Crystals of space group P6_3/mmc: computed shortest interatomic distances

For 12 crystals of space group P6_3/mmc we compute the shortest interatomic distances with PBE in the unnamed code. The table gives the values. We compute the mean atomic mass from the formula rather than from the simulations.

```json
[
  {"crystal": "La", "shortest distance (Å)": 3.73, "mean atomic mass (u)": 138.91},
  {"crystal": "Ti3Al", "shortest distance (Å)": 2.82, "mean atomic mass (u)": 42.65},
  {"crystal": "LiNbSe2", "shortest distance (Å)": 2.63, "mean atomic mass (u)": 64.45},
  {"crystal": "LiTaS2", "shortest distance (Å)": 2.50, "mean atomic mass (u)": 63.00},
  {"crystal": "Ge", "shortest distance (Å)": 2.49, "mean atomic mass (u)": 72.63},
  {"crystal": "Zr2BSe", "shortest distance (Å)": 2.43, "mean atomic mass (u)": 68.06},
  {"crystal": "Nb2BS", "shortest distance (Å)": 2.27, "mean atomic mass (u)": 57.17},
  {"crystal": "Ru2AlC", "shortest distance (Å)": 2.10, "mean atomic mass (u)": 60.28},
  {"crystal": "Ti3SiC2", "shortest distance (Å)": 2.09, "mean atomic mass (u)": 32.62},
  {"crystal": "V2AlC", "shortest distance (Å)": 2.02, "mean atomic mass (u)": 35.22},
  {"crystal": "AlCr2C", "shortest distance (Å)": 1.96, "mean atomic mass (u)": 35.75},
  {"crystal": "Na2CO3", "shortest distance (Å)": 1.30, "mean atomic mass (u)": 17.66}
]
```

The table shows a tendency for the shortest interatomic distance to increase with the mean atomic mass. A comparison of Zr2BSe and Ti3Al runs against this tendency. Zr2BSe has the higher mean atomic mass of the two (68.06 u against 42.65 u), while its shortest interatomic distance (2.43 Å) is smaller than that of Ti3Al (2.82 Å). The largest value of the shortest interatomic distance belongs to La (3.73 Å) and the smallest to Na2CO3 (1.30 Å).